**Formation energy and lattice parameter a of crystals of space group P3m1, as calculated**

Each row is one of 10 crystals of space group P3m1, and the columns give the formation energy and lattice parameter a. The numbers are calculated, using PBE+D3(BJ)-ATM as implemented in the unnamed plane-wave code.

```
crystal    formation energy (eV/atom)  a (Å)
ZrTiSe2S2                     −1.3692  3.571
NaLiO2                        −1.2416  3.453
MgZnAsF                       −1.0726  4.547
NaLiS2                        −0.9827  4.185
NaLiSe2                       −0.8568  4.380
NaLiTe2                       −0.6676  4.704
GaInSeS                       −0.5553  3.815
GaTlSeS                       −0.3523  3.864
GaCuSeS                       −0.2205  3.769
GaAgSeS                       −0.0344  3.956
```

The lattice parameter a and the formation energy seem unrelated for these crystals, at least in any way the table makes clear. Group the crystals into those that contain sulfur, 6 of them, and the others. The mean lattice parameter a is 3.860 Å for the first group and 4.271 Å for the second. The lattice parameter a is largest for NaLiTe2 (4.704 Å) and smallest for NaLiO2 (3.453 Å). Calculations like these do not tell us whether all of these crystals can be made, and some exist only on paper.